Values: formation energy and band gap of 19 crystals of space group C2, obtained from PBEsol calculations run in GPAW 26.7.0. The mean atomic mass follows directly from the formula.

```
crystal         formation energy (eV/atom)  mean atomic mass (u)  band gap (eV)
Ge2SeS3                             -0.315                    53          1.913
Cd2Ge2Bi3P                           0.125                   128          0.000
Co3NiCu4                             0.132                    61          0.000
Cd2Ge2As3P                          -0.066                    78          0.000
Ta2Nb2PN3                           -0.996                    78          0.000
Na4SiCS6                            -0.700                    27          1.279
SiC                                  0.417                    20          0.000
Si3Ge3P8                             0.099                    39          0.000
Al2In2SbAs3                         -0.252                    79          0.463
HfNiSi2Ge2                          -0.149                    73          0.000
Al2GaIn3Sb6                         -0.097                   100          0.215
Sc2AlInN4                           -1.224                    36          1.560
HfTi                                 0.022                   113          0.000
In2B3N5                             -0.421                    33          2.068
AlGa3Ag4Te4Se4                      -0.335                    93          0.402
AgAuSn3                             -0.057                   132          0.000
Zr2Se3S                             -1.020                    75          1.389
ScAlCdTe2S2                         -0.844                    72          1.669
Al4N3F3                             -1.955                    21          2.955
```

The formation energy is highest for SiC, at 0.417 eV/atom, and lowest for Al4N3F3, at -1.955 eV/atom. Where the band gap is larger, the formation energy tends to be lower.

Compare Al2In2SbAs3 and Ta2Nb2PN3: the band gap is 0.463 eV against 0.000 eV, so larger for Al2In2SbAs3, but the formation energy of Al2In2SbAs3, -0.252 eV/atom, is higher than the -0.996 eV/atom of Ta2Nb2PN3. A further exception concerns In2B3N5 and Zr2Se3S. Although the band gap of In2B3N5 is larger (2.068 eV against 1.389 eV), its formation energy is higher (-0.421 eV/atom against -1.020 eV/atom). The 4 crystals that contain nitrogen have a mean formation energy of -1.149 eV/atom, the others one of -0.203 eV/atom.